We calculate the mean nearest-neighbour distance and band gap of 9 crystals of three elements with TPSSh, using VASP, and collect the results in the table below. The column for mean atomic mass comes from the formula alone.

```
crystal  structure  mean nearest-neighbour distance (Å)  mean atomic mass (u)  band gap (eV)
SiC2N4       Pn-3m                                 1.27                  15.4          5.252
GeSnS4         I-4                                 2.25                  53.3          3.066
NaNbO3        P4mm                                 2.04                  32.8          2.598
CsNbO3        P4mm                                 2.12                  54.8          2.524
KNbO3         P4mm                                 2.10                  36.0          2.427
NaGaTe2      I-42d                                 2.76                  87.0          2.182
GaAgO2        R-3m                                 2.03                  52.4          1.478
GaAgTe2      I-42d                                 2.68                 108.2          1.001
ZnHgSe2         Cm                                 2.52                 106.0          0.707
```

For band gap, the values run between 0.707 eV for ZnHgSe2 and 5.252 eV for SiC2N4. In most cases, a higher mean atomic mass goes together with a smaller band gap.

The tendency does not hold for GeSnS4 and KNbO3. With 53.3 u against 36.0 u, GeSnS4 has the higher mean atomic mass, yet its band gap (3.066 eV) is larger than that of KNbO3 (2.427 eV). Averaging the band gap gives 1.554 eV over the 3 crystals that contain gallium and 2.762 eV over the others.